VASP calculations at the LDA level supplied the maximum zone-centre phonon frequency without LO shift and band gap of the 19 crystals that contain silicon collected here. The band gaps from LDA are usually smaller than the measured ones.

| crystal | max. phonon at Γ, no LO shift (cm⁻¹) | band gap (eV) |
|---|---|---|
| CaHfSi2 (Amm2) | 401 | 0.0 |
| WSi2 (I4/mmm) | 451 | 0.0 |
| NiIrSi2 (P4mm) | 412 | 0.0 |
| SiGe2Sn (P-4m2) | 373 | 0.0 |
| TaSi (P6_3/mmc) | 471 | 0.0 |
| SiGeSn2 (Pmm2) | 344 | 0.0 |
| Sc3AlSi (Pm-3m) | 491 | 0.0 |
| TiSi3Ge4 (P-43m) | 368 | 0.2 |
| Si2Ge3Sn (Imm2) | 403 | 0.2 |
| SiC (Pnnm) | 960 | 0.2 |
| SiSn (R-3m) | 450 | 0.3 |
| Si5Ge3 (Cm) | 489 | 0.3 |
| SiGe2 (P3m1) | 404 | 0.4 |
| SnSiO3 (Amm2) | 726 | 0.8 |
| TiSi3C4 (P3m1) | 864 | 1.0 |
| SiS2 (I-42d) | 545 | 2.6 |
| SnSiO4 (Pc) | 1073 | 2.7 |
| CaMgSi2O6 (C2/c) | 1063 | 5.2 |
| SiO2 (P4_12_12) | 1188 | 5.5 |

A higher maximum zone-centre phonon frequency without LO shift generally goes with a larger band gap here, although individual crystals may not follow it. Sc3AlSi and SiGe2 do not fit the pattern. The maximum zone-centre phonon frequency without LO shift of Sc3AlSi, 491 cm⁻¹, is higher than that of SiGe2, 404 cm⁻¹, but its band gap is smaller: 0.0 eV versus 0.4 eV. A close match in maximum zone-centre phonon frequency without LO shift does not guarantee one in band gap. SnSiO4 (1073 cm⁻¹) and CaMgSi2O6 (1063 cm⁻¹) show this, with band gaps of 2.7 eV and 5.2 eV.